Results for crystals that contain platinum: density of states near the Fermi level, net spin moment per atom and degree of spin polarisation near the Fermi level

Using VASP with PBE+D3(BJ), I obtained the density of states near the Fermi level, net spin moment per atom and degree of spin polarisation near the Fermi level of 10 crystals that contain platinum, listed in the table below.

```
crystal          DOS within 0.2 eV of the Fermi level (states/eV per atom)  net moment per atom (μB)  degree of spin polarisation (%)
VPtS4 (C2/m)                                                          0.35                     0.185                             74.8
VPt2S6 (C2/m)                                                         0.44                     0.127                             74.9
VPtSe4 (P-3m1)                                                        0.44                     0.205                             77.1
VPt2Se6 (C2/m)                                                        0.46                     0.160                             65.7
VPtTe2Se2 (Cm)                                                        0.47                     0.161                             37.0
VPtSe4 (P2/m)                                                         0.50                     0.206                             60.3
HfVPtTe6 (P3m1)                                                       0.51                     0.166                             51.5
VPt2Te6 (C2/m)                                                        0.51                     0.223                             43.8
VPtTe4 (C2/m)                                                         0.54                     0.247                             43.1
VPtTe4 (P2/m)                                                         0.58                     0.272                             45.0
```

Crystals with a larger net spin moment per atom tend to have a higher density of states near the Fermi level as well, although the trend is not without exceptions. This does not hold for VPtS4 and VPt2Se6. Although the net spin moment per atom of VPtS4 is larger (0.185 μB compared with 0.160 μB), its density of states near the Fermi level of 0.35 states/eV per atom is lower than the 0.46 states/eV per atom of VPt2Se6. I obtain the largest net spin moment per atom for VPtTe4 (P2/m), with 0.272 μB, and the smallest for VPt2S6, with 0.127 μB.